Here we have 17 films with (110) faces. Their minimum direct gap and ionisation energy were computed with HSE06@PBE, using GPAW 26.7.0. The crystal structures had been relaxed beforehand, using PBE.

| crystal | crystal structure | film | minimum direct gap (eV) | ionisation energy (eV) |
|---|---|---|---|---|
| Cs2SnI4Br2(110) | Imm2 | 13.7 Å | 1.487 | 6.445 |
| Ta2O5(110) | Cmmm | 3.7 Å | 4.689 | 8.016 |
| CaMgGe(110) | half-Heusler | 19.2 Å | 1.162 | 3.903 |
| AgPS3(110) | C2/m | 5.7 Å | 2.803 | 6.498 |
| CsRbGeF6(110) | F-43m | 12.7 Å | 8.096 | 9.954 |
| AlP(110) | zinc blende | 3.9 Å | 3.251 | 6.557 |
| CdF2(110) | fluorite | 3.9 Å | 5.300 | 9.559 |
| LiCl(110) | rock salt | 14.6 Å | 6.432 | 7.793 |
| ZnSiP2(110) | I-42d | 9.6 Å | 1.799 | 6.065 |
| NaC(110) | I4_1/acd | 9.6 Å | 4.572 | 5.826 |
| HgTe(110) | – | 14 Å, Te at the surface | 0.733 | 5.292 |
| MgTe(110) | zinc blende | 11.5 Å | 3.206 | 6.271 |
| Si(110) | diamond | 3.9 Å, H-capped | 2.874 | 5.548 |
| LiInTe2(110) | I-42d | 11.5 Å | 2.356 | 6.086 |
| LiSi2N3(110) | Cmc2_1 | 4.6 Å | 4.705 | 6.098 |
| SiS2(110) | I-42d | 6.0 Å | 3.371 | 7.502 |
| CsI(110) | rock salt | 8.3 Å | 4.102 | 5.650 |

The minimum direct gap and the ionisation energy tend to go up together: where the minimum direct gap is larger, the ionisation energy is mostly higher as well. The tendency does not hold for NaC(110) and AgPS3(110). The minimum direct gap is 4.572 eV for NaC(110) and 2.803 eV for AgPS3(110), while the ionisation energy is 5.826 eV and 6.498 eV respectively, so the ionisation energy of NaC(110) is lower. Cs2SnI4Br2(110) and CsI(110) form one more exception. Although CsI(110) has the larger minimum direct gap (4.102 eV, compared with 1.487 eV for Cs2SnI4Br2(110)), the ionisation energy of CsI(110) is lower, at 5.650 eV against 6.445 eV. For the minimum direct gap, the extremes are CsRbGeF6(110) (8.096 eV) and HgTe(110) (0.733 eV).